The table below lists the elastic constant C13 and maximum zone-centre phonon frequency without LO shift of 9 crystals of space group I-4m2 that contain oxygen. All values were calculated with MACE-MPA-0 in MACE 0.3.16.

| crystal | C13 (GPa) | max. phonon at Γ, no LO shift (cm⁻¹) |
|---|---|---|
| NaLiLu2O4 | 67 | 445.3 |
| HfNbO4 | 95 | 451.7 |
| TiVO4 | 134 | 463.0 |
| SnSbO4 | 101 | 537.8 |
| HfCdAs2O8 | 109 | 847.0 |
| ZrTi2NbO8 | 141 | 874.7 |
| HfNbSiGeO8 | 142 | 951.1 |
| HfTiSiGeO8 | 139 | 984.3 |
| LaTaSi2O8 | 124 | 1001.0 |

There is a tendency in the table: where the elastic constant C13 is higher, the maximum zone-centre phonon frequency without LO shift is usually higher as well. It is a tendency, not a strict law, so some crystals may not follow it. ZrTi2NbO8 does not follow this pattern. Its elastic constant C13 of 141 GPa is higher than the 124 GPa of LaTaSi2O8, yet its maximum zone-centre phonon frequency without LO shift, 874.7 cm⁻¹, is lower than that of LaTaSi2O8 (1001.0 cm⁻¹).